This entry lists 9 crystals that contain oxygen together with their mean nearest-neighbour distance and transverse speed of sound, which I obtained from MACE-MPA-0 calculations in MACE. The column with mean atomic mass is taken from the formula, not from any calculation.

| crystal | structure | mean nearest-neighbour distance (Å) | transverse speed of sound (km/s) | mean atomic mass (u) |
|---|---|---|---|---|
| VCrO3 | R32 | 2.02 | 4.03 | 30.2 |
| HfTi2WO8 | P2 | 1.97 | 2.58 | 48.8 |
| GaBiO3 | C2/m | 1.96 | 2.08 | 65.3 |
| Al3GaIn4O12 | R3 | 1.99 | 3.70 | 40.1 |
| PbTiO3 | cubic perovskite | 2.15 | 3.34 | 60.6 |
| GePbB2O6 | R-3 | 1.56 | 3.05 | 39.7 |
| Sc2Zn2AlGaO8 | Pm | 1.96 | 3.69 | 31.8 |
| Zr2HfSiO8 | C222 | 1.94 | 3.03 | 43.1 |
| KScHf2O6 | C2/m | 2.07 | 2.83 | 53.7 |

VCrO3 has the highest transverse speed of sound in the table, 4.03 km/s, and GaBiO3 the lowest, 2.08 km/s. On the whole, the mean atomic mass is lower where the transverse speed of sound is higher. An exception I find is PbTiO3, whose transverse speed of sound (3.34 km/s) is higher than that of HfTi2WO8 (2.58 km/s) while its mean atomic mass (60.6 u) is higher than that of HfTi2WO8 (48.8 u). These results say nothing about whether each crystal can actually be made, and some exist only on paper.